## Current results on density of states near the Fermi level and work function for films with (0001) faces

In this round I calculated density of states near the Fermi level and work function for 10 films with (0001) faces using GPAW 26.7.0 with MS2, and I list the values here. Before these calculations, the structures had been relaxed with PBEsol.

| crystal | crystal structure | film | DOS within 0.2 eV of the Fermi level (states/eV per atom) | work function (eV) |
|---|---|---|---|---|
| RhIr(0001) | – | 9 Å, Ir at the surface | 1.5 | 5.7 |
| Rh(0001) | – | 11 Å, Rh at the surface | 1.6 | 5.3 |
| ZrCu2P2(0001) | P-3m1 | 18.3 Å | 0.2 | 4.6 |
| SnPb(0001) | – | 12 Å, Sn at the surface | 0.5 | 4.2 |
| TaSi2(0001) | P6_422 | 10.9 Å | 0.7 | 4.2 |
| Ag(0001) | P6_3/mmc | 16.5 Å | 0.3 | 4.5 |
| TaGe2(0001) | P6_222 | 11.2 Å | 0.7 | 4.4 |
| Ti(0001) | hcp | 18.3 Å | 1.2 | 4.6 |
| Ru(0001) | hcp | 8.5 Å | 1.2 | 5.1 |
| Pd2Rh3(0001) | – | 11 Å, Pd at the surface | 1.9 | 5.2 |

On the whole, a higher density of states near the Fermi level is mostly found in the crystals whose work function is larger. The trend does not hold for ZrCu2P2(0001) and TaSi2(0001). Although the work function of ZrCu2P2(0001) is larger (4.6 eV compared with 4.2 eV), its density of states near the Fermi level of 0.2 states/eV per atom is lower than the 0.7 states/eV per atom of TaSi2(0001). Another exception comes from RhIr(0001) and Pd2Rh3(0001). Although RhIr(0001) has the larger work function of the two (5.7 eV versus 5.2 eV), its density of states near the Fermi level (1.5 states/eV per atom) is lower than that of Pd2Rh3(0001) (1.9 states/eV per atom).